Minimum optical phonon frequency, mean nearest-neighbour distance, density and maximum zone-centre phonon frequency without LO shift of crystals of four elements

The minimum optical phonon frequency, mean nearest-neighbour distance, density and maximum zone-centre phonon frequency without LO shift shown for the following 12 crystals of four elements were obtained by calculation, with PET-OMat-S as the method and UPET as the code.

```
crystal     structure  min. optical phonon at Γ (cm⁻¹)  mean nearest-neighbour distance (Å)  density (g/cm³)  max. phonon at Γ, no LO shift (cm⁻¹)
CaCr4CoO8       F-43m                            180.7                               2.0325              4.4                                 686.0
Si3Ge2SnN8       C2/m                            120.4                               1.8691              5.5                                 833.4
TaAl2W3Mo2         C2                             99.7                               2.5769             12.8                                 345.0
Al3NiCuPt        P4mm                             83.2                               2.5711              8.2                                 354.5
NbAgIrMo         Pmm2                             38.4                               2.8130             12.6                                 234.6
NiPtIr3Si5       P4mm                            -48.9                               2.5677             12.1                                 411.6
Zr2SiGeTe8       Pmmm                            -77.0                               2.8240              5.6                                 258.0
Ti2VW2N5         I4mm                            -94.6                               2.0911              9.9                                 677.7
GePbSeS          Pmm2                            -97.8                               2.7424              6.1                                 228.7
ScTiSb2O6        Pmm2                           -118.0                               1.9897              5.1                                 744.3
Ga5InSb5N        Pmm2                           -127.6                               2.5702              5.5                                 310.7
GaB3As2N2        Amm2                           -334.8                               1.7890              4.9                                 807.2
```

The minimum optical phonon frequency ranges from -334.8 cm⁻¹ for GaB3As2N2 to 180.7 cm⁻¹ for CaCr4CoO8. Across these entries, the minimum optical phonon frequency and the density vary without an evident pattern between them. In this table, a negative phonon frequency stands for an imaginary frequency. It means that the structure is not stable in this form.